The mean nearest-neighbour distance and surface energy of films with (10-10) faces that contain carbon

Calculations with SevenNet-l3i5 in SevenNet 0.13.0 give the mean nearest-neighbour distance and surface energy of the 17 films with (10-10) faces that contain carbon collected in the table.

| crystal | crystal structure | film | mean nearest-neighbour distance (Å) | surface energy (J/m²) |
|---|---|---|---|---|
| Zr2InC(10-10) | P6_3/mmc | 11.5 Å | 2.48 | 1.474 |
| Ti4Al2CN(10-10) | P-3m1 | 5.2 Å | 2.20 | 1.906 |
| Ti2GaC(10-10) | P6_3/mmc | 5.3 Å | 2.19 | 1.855 |
| Nb2CN(10-10) | P-3m1 | 10.4 Å | 2.18 | 2.156 |
| Hf2TaC3(10-10) | P-3m1 | 8.3 Å | 2.17 | 3.416 |
| ZrHfC2(10-10) | R-3m | 5.7 Å | 2.15 | 3.508 |
| HfTaC2(10-10) | R-3m | 4.6 Å | 2.10 | 3.573 |
| ZrHf2CN2(10-10) | P-3m1 | 5.6 Å | 2.10 | 2.564 |
| ScNbC2(10-10) | R-3m | 5.5 Å | 2.09 | 3.179 |
| Sc2CO(10-10) | R-3m | 5.6 Å | 2.09 | 2.377 |
| HfTi2CN2(10-10) | P-3m1 | 8.0 Å | 2.03 | 2.496 |
| Ti3CN2(10-10) | P-3m1 | 7.8 Å | 1.98 | 2.795 |
| TiVC2(10-10) | R-3m | 5.2 Å | 1.96 | 3.416 |
| Cr2C(10-10) | P-3m1 | 7.3 Å | 1.95 | 2.996 |
| NbSiC2(10-10) | P6_3mc | 8.3 Å | 1.93 | 1.545 |
| Si5SnC6(10-10) | P31m | 14.3 Å | 1.88 | 2.395 |
| LiC6(10-10) | P6/mmm | 11.2 Å | 1.52 | 2.804 |

The mean nearest-neighbour distance ranges from 1.52 Å for LiC6(10-10) to 2.48 Å for Zr2InC(10-10). The surface energy and the mean nearest-neighbour distance of these crystals do not appear to be related in any clear way. The surface energy of Ti3CN2(10-10) (2.795 J/m²) is close to that of LiC6(10-10) (2.804 J/m²). Their mean nearest-neighbour distance, however, differs clearly: 1.98 Å against 1.52 Å.